The table below covers 11 chlorine vacancies and gives the gap between filled and empty levels and defect formation energy of each. PBEsol calculations in VASP supply every value.

```
crystal      crystal structure                                                                   defect  gap between filled and empty levels (eV)  defect formation energy (eV)
Na3BrCl2                I4/mmm                                             Cl vacancy, cell of 29 atoms                                     0.166                          4.41
Na3Li3I2Cl4               P2/m                               Cl vacancy (site 1 of 2), cell of 23 atoms                                     0.052                          4.39
K3I2Cl                    C2/m  Cl vacancy, +2.4% biaxial strain in the (11-20) plane, cell of 23 atoms                                     0.111                          4.32
La5Pb3Cl              P6_3/mcm                                             Cl vacancy, cell of 35 atoms                                     0.000                          4.03
K4Na4AsPCl2                 Pm                               Cl vacancy (site 2 of 2), cell of 23 atoms                                     0.000                          3.95
PbClF                     Pmmn      Cl vacancy, −2% biaxial strain in the (100) plane, cell of 23 atoms                                     0.230                          3.48
Cs2InAgCl6               Fm-3m                                             Cl vacancy, cell of 29 atoms                                     0.000                          2.37
CsAuCl3                 I4/mmm                               Cl vacancy (site 1 of 2), cell of 29 atoms                                     0.000                          1.95
KFeCl4                  P2_1/c                               Cl vacancy (site 2 of 4), cell of 23 atoms                                     0.000                          1.31
TlCl                 rock salt                                             Cl vacancy, cell of 31 atoms                                     0.000                          1.16
LiCl                      Immm      Cl vacancy, −2% biaxial strain in the (110) plane, cell of 31 atoms                                     1.088                          0.82
```

We see no clear link between the defect formation energy and the gap between filled and empty levels across this table. The defect formation energy ranges from 0.82 eV for the Cl vacancy in LiCl to 4.41 eV for the Cl vacancy in Na3BrCl2. Averaged over the 3 crystals that contain sodium, the defect formation energy comes to 4.25 eV. The other crystals give a mean of 2.43 eV.